The table lists mean nearest-neighbour distance, density and density of states near the Fermi level for 7 crystals of four elements, calculated with optB86b-vdW in VASP 6.6.1. The mean atomic mass is not a result of the calculations, but follows directly from the chemical formula.

| crystal | structure | mean atomic mass (u) | mean nearest-neighbour distance (Å) | density (g/cm³) | DOS within 0.2 eV of the Fermi level (states/eV per atom) |
|---|---|---|---|---|---|
| ZrTiW2N2 | Amm2 | 89.1 | 2.0583 | 11.256 | 0.689 |
| ZrW2MoN2 | Amm2 | 97.1 | 2.0667 | 12.231 | 0.621 |
| TiTaAl5W | P4/mmm | 68.4 | 2.7659 | 7.177 | 0.550 |
| Hf2Ti3C2N3 | I4/mmm | 56.7 | 2.1235 | 8.759 | 0.364 |
| CoPd3Si3Ge | Pm | 66.9 | 2.3891 | 7.747 | 0.292 |
| CoPtSiGe | Pmn2_1 | 88.7 | 2.3618 | 10.353 | 0.229 |
| Cu2ZnSnS4 | P-42m | 54.9 | 2.3249 | 4.560 | 0.090 |

Among these crystals, TiTaAl5W has the largest mean nearest-neighbour distance, 2.7659 Å, and ZrTiW2N2 has the smallest, 2.0583 Å. As a rule, though not without exceptions, the mean nearest-neighbour distance is smaller for crystals whose density is higher. A departure from this pattern is seen for CoPd3Si3Ge and Cu2ZnSnS4. Their densities are 7.747 g/cm³ and 4.560 g/cm³, so CoPd3Si3Ge has the higher density, but the mean nearest-neighbour distances are 2.3891 Å and 2.3249 Å, so the mean nearest-neighbour distance of CoPd3Si3Ge is larger.